A worked example: gap between filled and empty levels, change in volume per atom and substitution energy in arsenic-doped crystals that contain oxygen

We calculated the gap between filled and empty levels, change in volume per atom and substitution energy of 14 arsenic-doped crystals that contain oxygen with r2SCAN, running the calculations in the unnamed code. The table gathers the results.

| crystal | crystal structure | defect | gap between filled and empty levels (eV) | change in volume (%) | substitution energy (eV) |
|---|---|---|---|---|---|
| SnO2 | Pa-3 | As-doped, cell of 24 atoms | 0.000 | 9.438 | 7.157 |
| Ta2O5 | Cmmm | As-doped, cell of 28 atoms | 0.788 | 5.276 | 6.956 |
| ZnGaNO | Pca2_1 | As-doped, cell of 32 atoms | 1.328 | 4.652 | 2.382 |
| LaAlO3 | R-3c | As-doped, cell of 40 atoms | 2.856 | 3.586 | 8.073 |
| ZrSiO4 | I4_1/amd | As-doped, cell of 48 atoms | 1.340 | 3.532 | 9.364 |
| Mg3Nb6O11 | P-3m1 | As-doped, cell of 40 atoms | 0.000 | 3.491 | 6.250 |
| TaNO | P2_1/c | As-doped, cell of 48 atoms | 1.374 | 3.008 | 6.109 |
| LiTaO3 | R3c | As-doped, cell of 40 atoms | 1.202 | 2.562 | 6.555 |
| ZnO | wurtzite | As-doped, cell of 48 atoms | 0.000 | 1.612 | 3.582 |
| BiVO4 | I4_1/a | As-doped, cell of 24 atoms | 2.424 | 1.006 | 1.411 |
| ThSeO | P4/nmm | As-doped, cell of 24 atoms | 0.000 | 0.444 | 2.625 |
| KZn2BBr2O3 | R32 | As-doped, cell of 36 atoms | 1.125 | -0.746 | 5.854 |
| Sr2Ca2BiSbO | I4mm | As-doped, cell of 35 atoms | 1.191 | -1.543 | -0.609 |
| Pb3O4 | Pbam | As-doped, cell of 28 atoms | 0.000 | -2.988 | -0.230 |

For change in volume per atom, the table runs from -2.988 % for As-doped Pb3O4 up to 9.438 % for As-doped SnO2. In this table, change in volume per atom and substitution energy tend to move in the same direction, with a larger change in volume per atom in most cases pairing with a higher substitution energy. As-doped ZnGaNO and As-doped LiTaO3 run against this tendency. As-doped ZnGaNO has the larger change in volume per atom of the two (4.652 % and 2.562 %), while its substitution energy is lower (2.382 eV and 6.555 eV). All defects are taken as neutral. Their energies refer to atoms exchanged with the pure elements.